The values in this table are calculated density and band gap for 14 crystals that contain lanthanum, obtained with r2SCAN as implemented in VASP 6.6.1.

| crystal | density (g/cm³) | band gap (eV) |
|---|---|---|
| LaY3Te4O4 (C2) | 6.3 | 0.00 |
| La3CdHg2 (P-3m1) | 8.6 | 0.00 |
| La3Pt3Bi4 (I-43d) | 11.4 | 0.00 |
| LaCoGe2 (Cmcm) | 7.4 | 0.00 |
| LaB2 (I4/mmm) | 4.6 | 0.00 |
| Sr2LaZrO6 (Fm-3m) | 5.1 | 0.00 |
| La2In (P6_3/mmc) | 6.6 | 0.00 |
| La2CrNiO6 (Fm-3m) | 7.0 | 0.00 |
| Sr2LaHfO6 (Fm-3m) | 6.0 | 0.00 |
| LaCuO3 (R-3c) | 7.2 | 0.00 |
| CsLaSb2O7 (P4/mmm) | 6.0 | 0.77 |
| CaLaTiFeO6 (F-43m) | 5.3 | 0.79 |
| LaGaAu2O4 (C2/m) | 8.9 | 1.33 |
| La2TiGeO7 (Cmc2_1) | 6.2 | 2.95 |

Within this table, the band gap does not follow the density in any clear way. LaY3Te4O4 and La2TiGeO7 have nearly the same density, 6.3 g/cm³ and 6.2 g/cm³, but clearly different band gaps, 0.00 eV and 2.95 eV.

Not all crystals listed here are known to be makeable, and calculations of this kind cannot show it. Some exist only on paper.